### Heat capacity at 300 K and volume per atom of crystals that contain phosphorus

All values in the table are calculated results: the heat capacity at 300 K and volume per atom of 12 crystals that contain phosphorus, obtained with PET-OMAD-S in UPET 0.3.1.

| crystal | isobaric heat capacity at 300 K (J/(K·mol of atoms)) | volume per atom (Å³) |
|---|---|---|
| BaNaP (P-62m) | 24.35 | 27.682 |
| In4SbP3 (I-42m) | 23.22 | 27.404 |
| In3AsP2 (P3m1) | 23.09 | 26.326 |
| In3AsP2 (Imm2) | 23.06 | 26.304 |
| BaRh2P2 (I4/mmm) | 23.01 | 19.212 |
| ScGaAsP (R3m) | 22.86 | 24.096 |
| In3BP4 (P-43m) | 21.54 | 21.163 |
| Al2AsP (R3m) | 21.52 | 21.632 |
| OsP4 (P2_1/c) | 20.49 | 15.275 |
| InBP2 (R3m) | 20.26 | 17.753 |
| Al2BP3 (Imm2) | 19.32 | 17.137 |
| AlB2P3 (Imm2) | 17.30 | 14.082 |

In general, the volume per atom and the heat capacity at 300 K go up together, although not in every case. This does not hold for Al2AsP and BaRh2P2, though: the volume per atom of Al2AsP is larger (21.632 Å³ compared with 19.212 Å³), yet its heat capacity at 300 K is lower than that of BaRh2P2 (21.52 J/(K·mol of atoms) compared with 23.01 J/(K·mol of atoms)). For the 4 crystals in the table that contain boron, the mean heat capacity at 300 K comes to 19.61 J/(K·mol of atoms). For all the others it is 22.70 J/(K·mol of atoms).